The table lists the minimum direct gap and effective hole mass of 13 crystals that contain nitrogen, calculated with r2SCAN in GPAW 26.7.0.

| crystal | structure | minimum direct gap (eV) | hole mass (mₑ) |
|---|---|---|---|
| Al4In2P5N | Cm | 0.31 | 0.27 |
| YSc5N6 | P4/mmm | 0.32 | 0.35 |
| Ba2CdN2 | I4/mmm | 0.65 | 0.69 |
| In2BN3 | P6_3mc | 0.67 | 0.24 |
| NaGeNO | R3m | 0.88 | 1.38 |
| ScAl2InN4 | P4mm | 1.22 | 0.55 |
| ZrSi3GeSnN8 | R3m | 1.41 | 0.50 |
| RbNbN2 | R-3m | 1.56 | 0.34 |
| Sc2AlIn3N6 | Amm2 | 2.04 | 1.53 |
| SrMg2N2 | P-3m1 | 2.42 | 0.56 |
| TiGeN2O | Cc | 3.06 | 2.05 |
| GaAl3N4 | P3m1 | 3.93 | 0.73 |
| RbN3 | P4/mmm | 4.27 | 2.20 |

Where the effective hole mass is larger, the minimum direct gap is mostly larger too. The tendency does not hold for Ba2CdN2 and RbNbN2. Although the effective hole mass of Ba2CdN2, 0.69 mₑ, is larger than that of RbNbN2, 0.34 mₑ, its minimum direct gap of 0.65 eV is smaller than the 1.56 eV of RbNbN2. The same holds for NaGeNO and SrMg2N2: although the effective hole mass of NaGeNO is larger, at 1.38 mₑ against 0.56 mₑ for SrMg2N2, the minimum direct gap of NaGeNO is smaller, at 0.88 eV against 2.42 eV.